### Table of change in volume per atom and maximum gap near the Fermi level for point defects in crystals that contain gallium

We ran PBEsol calculations in Quantum ESPRESSO for 7 point defects in crystals that contain gallium. The table shows the resulting change in volume per atom and maximum gap near the Fermi level.

```
crystal,crystal structure,defect,change in volume (%),max. gap near the Fermi level (eV)
GaPbBO4,Pnma,"Si-doped, cell of 28 atoms",-5.18,2.532
AlGa5N6,Cm,"P-doped, cell of 36 atoms",3.68,1.673
ScAl2Ga3N6,Cm,8.33% C,1.03,1.768
GaAlN2,P3m1,12.5% Pb,3.66,1.533
AlGa2In2N5,Imm2,20% C,2.49,0.518
GaAl3N4,Pm,"Zn-doped, cell of 32 atoms",0.83,3.139
GaN,wurtzite,"Si-doped, cell of 36 atoms",0.01,1.907
```

Of all crystals in the table, P-doped AlGa5N6 has the largest change in volume per atom (3.68 %). Si-doped GaPbBO4 has the smallest change in volume per atom (-5.18 %). Compare the change in volume per atom and maximum gap near the Fermi level columns. Mostly, where the change in volume per atom is larger, the maximum gap near the Fermi level is smaller. Take P-doped AlGa5N6 and AlGa2In2N5 with 20% C. The change in volume per atom of P-doped AlGa5N6 is larger (3.68 % vs. 2.49 %), but its maximum gap near the Fermi level is larger (1.673 eV vs. 0.518 eV). This goes against the trend.